Films that contain oxygen: ionisation energy, band gap and electron affinity

Values of ionisation energy, band gap and electron affinity for 10 films that contain oxygen follow. They were calculated with PBEsol+D3 in GPAW 26.7.0. The crystal structures had been relaxed with PBE before these calculations.

```
crystal      crystal structure    film  ionisation energy (eV)  band gap (eV)  electron affinity (eV)
ZnSnO3(001)               C2/m  18.0 Å                     7.6           1.11                     6.5
SnSiO4(010)               Cmmm   9.8 Å                     7.1           1.22                     5.8
GeO2(001)                 Pa-3   9.5 Å                     7.6           1.96                     5.6
SiGeO4(001)             P2_1/c   9.4 Å                     7.0           2.46                     4.5
LiO(11-20)            P6_3/mmc   7.9 Å                     4.5           1.83                     2.7
LiAlO2(001)           P4_12_12   4.7 Å                     6.1           3.50                     2.6
SiO2(110)               C222_1   4.4 Å                     8.1           5.79                     2.3
Al2O3(0001)               R-3c   6.6 Å                     6.9           4.89                     2.0
Li2O(311)         antifluorite  12.6 Å                     4.2           2.74                     1.5
LiBO2(110)               I-42d   8.9 Å                     6.4           5.83                     0.6
```

- LiBO2(110) has the largest band gap (5.83 eV), ZnSnO3(001) the smallest band gap (1.11 eV).
- Crystals with a larger electron affinity mostly have a smaller band gap.
- The trend does not hold for SiO2(110) and Li2O(311). SiO2(110) has the larger electron affinity, 2.3 eV against 1.5 eV, but its band gap is larger, 5.79 eV against 2.74 eV.